# Crystals that contain aluminium: formation energy and Fermi velocity

The table below lists formation energy and Fermi velocity for 9 crystals that contain aluminium, all calculated at the PBE level with VASP.

| crystal | formation energy (eV/atom) | mean Fermi velocity (×10⁵ m/s) |
|---|---|---|
| Al2Ga (I4/mmm) | 0.02 | 13.15 |
| AlIn3 (P4/mmm) | 0.09 | 9.82 |
| Al2Ir (P4/mmm) | -0.66 | 8.48 |
| ZrAlN2 (P-3m1) | -1.15 | 6.91 |
| AlCu2Pt (P2/m) | -0.42 | 6.41 |
| AlInCoCu (P4mm) | -0.14 | 6.22 |
| AlCo (WC type) | -0.34 | 4.46 |
| NbAlCoNi (P4mm) | -0.41 | 3.27 |
| AlCoAg2 (Heusler) | 0.17 | 2.75 |

Ranked by formation energy, AlCoAg2 stands at the top with 0.17 eV/atom and ZrAlN2 at the bottom with -1.15 eV/atom. Here, Fermi velocity seems unrelated to formation energy.